### Surface energy and work function in a set of films with (100) faces

The table lists 16 films with (100) faces. For each, it gives the surface energy and work function. All values were calculated with LDA in VASP.

| crystal | crystal structure | film | surface energy (J/m²) | work function (eV) |
|---|---|---|---|---|
| Si2Pb3C(100) | I-4m2 | 4.1 Å | 0.656 | 4.673 |
| Al2InSb2As(100) | I-4m2 | 6.4 Å | 0.695 | 4.889 |
| BaZrGe2(100) | Pmn2_1 | 7.8 Å | 0.772 | 3.050 |
| Ga3SbAsP(100) | Imm2 | 6.0 Å | 0.798 | 4.923 |
| Ni2SiGe(100) | P2_1 | 18.2 Å | 0.809 | 4.823 |
| La3Sn7(100) | Cmmm | 9.1 Å | 0.934 | 3.828 |
| VO2(100) | rutile | 13.6 Å | 0.995 | 6.029 |
| TiWO4(100) | I-4m2 | 7.7 Å | 1.300 | 4.197 |
| Au(100) | I4/mmm | 5.1 Å | 1.514 | 5.204 |
| IrSbS(100) | Pmn2_1 | 5.8 Å | 1.706 | 5.111 |
| Al5Co2(100) | C2/m | 11.1 Å | 1.728 | 4.395 |
| TiAg(100) | P4/nmm | 7.1 Å | 1.970 | 3.966 |
| NiCu4(100) | C2/m | 3.6 Å | 2.173 | 5.201 |
| Ga3Ru(100) | P4_2/mnm | 9.6 Å | 2.194 | 4.466 |
| Ir5Ru(100) | C2/m | 8.8 Å | 2.825 | 5.765 |
| TaNbN2(100) | Imm2 | 5.8 Å | 3.463 | 4.441 |

The top value of the surface energy belongs to TaNbN2(100): 3.463 J/m². The bottom value belongs to Si2Pb3C(100): 0.656 J/m². There is no clear trend between the surface energy and the work function. High and low values are mixed.